Sheets that contain selenium, computed electron affinity and ionisation energy

This table holds electron affinity and ionisation energy for 6 sheets that contain selenium, all calculated in GPAW 26.7.0 with local orbitals at the LDA level. All structures were relaxed with rev-vdW-DF2 before these calculations.

| crystal | form | electron affinity (eV) | ionisation energy (eV) |
|---|---|---|---|
| WTeSe | 4 layers | 3.59 | 4.267 |
| PbSe | 2 layers | 3.62 | 4.632 |
| GeSe | 4 layers | 3.93 | 4.760 |
| GeSnTeSe | 4 layers | 4.26 | 4.832 |
| GeSnSe2 | 2 layers | 4.29 | 4.902 |
| WMoTe2Se2 | single layer | 3.82 | 5.079 |

The table shows a tendency for electron affinity to follow ionisation energy. Crystals with a higher ionisation energy mostly have a larger electron affinity. The tendency does not hold for WMoTe2Se2 and GeSnTeSe. Despite a higher ionisation energy (5.079 eV against 4.832 eV), WMoTe2Se2 has a smaller electron affinity, 3.82 eV against 4.26 eV. The 3 crystals that contain germanium have a mean electron affinity of 4.16 eV. The others average 3.68 eV.